Crystals that contain nickel: calculated Fermi velocity, net spin moment per atom and density of states near the Fermi level

We calculated the Fermi velocity, net spin moment per atom and density of states near the Fermi level of 7 crystals that contain nickel with vdW-DF2 in SIESTA. The results are collected in the table below. All structures had first been relaxed with PBEsol. The properties were then calculated with another method.

| crystal | structure | mean Fermi velocity (×10⁵ m/s) | net moment per atom (μB) | DOS within 0.2 eV of the Fermi level (states/eV per atom) |
|---|---|---|---|---|
| FeNiB2 | Amm2 | 3.6 | 0.29 | 0.374 |
| MnNiPdPt | Pmmm | 3.3 | 1.17 | 0.883 |
| Co2Ni | CdI2 type | 3.5 | 1.27 | 0.900 |
| Fe2CoNi | Pmmm | 3.1 | 1.80 | 0.945 |
| FeNi3 | P4/mmm | 2.8 | 1.09 | 1.129 |
| CoNiPd | P3m1 | 3.1 | 0.90 | 1.165 |
| NiPd | R-3m | 3.0 | 0.51 | 1.478 |

Of all crystals in the table, NiPd has the highest density of states near the Fermi level and FeNiB2 the lowest. The density of states near the Fermi level and the Fermi velocity tend to move in opposite directions: a higher density of states near the Fermi level usually goes with a lower Fermi velocity. The tendency does not hold for Co2Ni and MnNiPdPt. For Co2Ni, the density of states near the Fermi level is 0.900 states/eV per atom and the Fermi velocity is 3.5 ×10⁵ m/s. For MnNiPdPt, they are 0.883 states/eV per atom and 3.3 ×10⁵ m/s. So Co2Ni has the higher density of states near the Fermi level but the higher Fermi velocity.